# Calculated density and volume per atom of crystals of the Cu3Au type

Listed here are 6 crystals of the Cu3Au type together with their density and volume per atom, as calculated in Quantum ESPRESSO at the rev-vdW-DF2 level. The mean atomic mass given for each crystal follows from its formula alone.

```
crystal  density (g/cm³)  mean atomic mass (u)  volume per atom (Å³)
AuPd3             13.728                   129                  15.6
Au3Pd             17.192                   174                  16.8
YPt3              16.331                   169                  17.1
InAg3              9.890                   110                  18.4
InCd3              8.219                   113                  22.8
YIn3               7.417                   108                  24.3
```

There is a broad tendency for the density to fall as the volume per atom rises, with some exceptions. Compare Au3Pd and AuPd3: the volume per atom is larger for Au3Pd (16.8 Å³ as opposed to 15.6 Å³), yet the density of Au3Pd is higher, at 17.192 g/cm³ against 13.728 g/cm³. Density is mean atomic mass over volume per atom. For Au3Pd the mass is 174 u and for AuPd3 it is 129 u, and this difference outweighs the larger volume per atom of Au3Pd, which is why Au3Pd is the denser of the pair. Crystals that contain indium, of which there are 3, have a mean volume per atom of 21.8 Å³. The rest average 16.5 Å³.